Each of the 9 point defects in crystals that contain germanium below appears with its change in volume per atom and distance to the site's neighbours, computed with PBEsol in GPAW.

```
crystal   crystal structure                      defect  change in volume (%)  mean distance to neighbours (Å)
Si2GeSn                 R3m  As-doped, cell of 28 atoms                  -1.7                             2.46
Si5Ge                  C2/m   P-doped, cell of 36 atoms                  -0.6                             2.36
Y2MgGe2              P4/mbm                    12.5% Si                  -0.3                             2.46
Ge                  diamond                    3.12% Al                   0.2                             2.46
Si7Ge                    Cm                    3.57% Al                   0.8                             2.42
Si5Ge3                  R3m  In-doped, cell of 48 atoms                   0.8                             2.55
GeSnSb2               I-42d                      25% Bi                   1.4                             3.12
SiGe6Sn5               P3m1                    5.56% Sb                   1.5                             2.78
HfGe2                  Cmcm                    12.5% Bi                   6.6                             2.84
```

The distance to the site's neighbours ranges from 2.36 Å for P-doped Si5Ge to 3.12 Å for GeSnSb2 with 25% Bi. Crystals with a larger distance to the site's neighbours mostly have a larger change in volume per atom as well.

This does not hold for As-doped Si2GeSn and Si7Ge with 3.57% Al. The distance to the site's neighbours of As-doped Si2GeSn is larger (2.46 Å against 2.42 Å), while its change in volume per atom is smaller (-1.7 % against 0.8 %). A mean distance to the site's neighbours of 2.79 Å holds for the 3 crystals that contain tin, against 2.51 Å for all others.